The table below lists the volume per atom and elastic constant C13 of 13 crystals that contain oxygen, which I calculated with SevenNet-0+D3(BJ) in SevenNet 0.13.0.

| crystal | volume per atom (Å³) | C13 (GPa) |
|---|---|---|
| Ca4SbAsO (I4mm) | 23.5 | 34.09 |
| Lu4P2O3 (P-6m2) | 16.8 | 79.80 |
| GaTlBi2O6 (P-6m2) | 15.0 | 114.57 |
| InAsO4 (P3_121) | 15.0 | 14.08 |
| ScIn3O6 (R3) | 12.7 | 114.85 |
| Sc3BiO6 (R3) | 12.6 | 97.65 |
| KLiTa2O6 (R3) | 12.3 | 53.84 |
| Sc2GaInO6 (P-6m2) | 12.2 | 116.83 |
| Sr2NiSeO6 (I4/m) | 11.8 | 97.47 |
| ScGa2InO6 (R3) | 11.1 | 126.55 |
| Sc3AlO6 (R3) | 10.9 | 123.86 |
| YNbSi2O8 (I-4) | 10.1 | 122.91 |
| ScAlO3 (R3c) | 9.8 | 114.70 |

ScGa2InO6 has the highest elastic constant C13 in the table, 126.55 GPa, and InAsO4 has the lowest elastic constant C13, 14.08 GPa. On the whole, the elastic constant C13 is lower where the volume per atom is larger. An exception is ScIn3O6: its volume per atom is larger than that of Sr2NiSeO6 (12.7 Å³ against 11.8 Å³), yet its elastic constant C13 is higher (114.85 GPa against 97.47 GPa). Mean elastic constant C13: 115.74 GPa for the 6 crystals that contain scandium, 73.82 GPa for the others.